**A table of maximum atomic spin moment and density of states near the Fermi level for films that contain copper**

The table lists the maximum atomic spin moment and density of states near the Fermi level of 6 films that contain copper, calculated with vdW-DF-cx in SIESTA. Before these calculations, the structures were relaxed with a different method, PBEsol.

```
crystal         crystal structure                    film  max. spin moment of an atom (μB)  DOS within 0.2 eV of the Fermi level (states/eV per atom)
CuRu3(111)             Cu3Au type                   6.5 Å                              0.33                                                        1.6
NiCu(001)                    C2/m                   4.2 Å                              0.38                                                        1.3
CoCu(100)                    C2/m                  16.2 Å                              1.61                                                        1.0
Co3Cu(001)                      –  8 Å, Cu at the surface                              1.67                                                        1.1
Co2CuAg(010)                   Cm                   5.2 Å                              1.79                                                        1.0
Fe3Ni5Cu2(110)                  –  9 Å, Cu at the surface                              2.58                                                        0.8
```

The density of states near the Fermi level and the maximum atomic spin moment tend to move in opposite directions: a higher density of states near the Fermi level usually goes with a smaller maximum atomic spin moment. Co3Cu(001) and CoCu(100) break the pattern. The density of states near the Fermi level is 1.1 states/eV per atom for Co3Cu(001) and 1.0 states/eV per atom for CoCu(100), yet the maximum atomic spin moment of Co3Cu(001), 1.67 μB, is larger than the 1.61 μB of CoCu(100). Among these crystals, the density of states near the Fermi level is highest for CuRu3(111) (1.6 states/eV per atom) and lowest for Fe3Ni5Cu2(110) (0.8 states/eV per atom).